Substitution energy, maximum gap near the Fermi level and distance to the site's neighbours of point defects in crystals that contain magnesium

The table gives calculated values for 8 point defects in crystals that contain magnesium. It shows the substitution energy, maximum gap near the Fermi level and distance to the site's neighbours. We used PBEsol in Quantum ESPRESSO 7.5 for all of them.

| crystal | crystal structure | defect | substitution energy (eV) | max. gap near the Fermi level (eV) | mean distance to neighbours (Å) |
|---|---|---|---|---|---|
| Mg2TiO4 | Imma | P-doped, cell of 28 atoms | 7.6 | 0.93 | 2.416 |
| MgZn5O6 | P31m | Cl-doped, cell of 36 atoms | 2.2 | 1.15 | 2.396 |
| MgH2O2 | – | Cd-doped, sheet, cell of 35 atoms | 3.8 | 2.93 | 2.287 |
| Mg2ZnO3 | P-3m1 | F-doped, +3% biaxial strain in the (0001) plane, cell of 24 atoms | 1.1 | 2.33 | 2.264 |
| MgZnO2 | P3m1 | In-doped, cell of 32 atoms | 1.0 | 1.18 | 2.090 |
| MgAlInO4 | Imma | Ge-doped, cell of 28 atoms | 4.8 | 2.08 | 2.044 |
| MgZn2O3 | P3m1 | Ga-doped, cell of 36 atoms | -0.1 | 0.99 | 1.892 |
| MgZn3O4 | I-42m | Ga-doped, cell of 32 atoms | -0.2 | 1.16 | 1.892 |

There is a trend in the table. Crystals with a larger distance to the site's neighbours tend to have a higher substitution energy. The trend does not hold for Cl-doped MgZn5O6 and Ge-doped MgAlInO4. Cl-doped MgZn5O6 has a distance to the site's neighbours of 2.396 Å and Ge-doped MgAlInO4 one of 2.044 Å. Still, the substitution energy of Cl-doped MgZn5O6 is lower: 2.2 eV against 4.8 eV. For distance to the site's neighbours, P-doped Mg2TiO4 and Cl-doped MgZn5O6 are almost equal (2.416 Å and 2.396 Å). For substitution energy, they are clearly apart (7.6 eV and 2.2 eV). We only look at neutral defects. Their energies refer to exchange of atoms with the pure elements.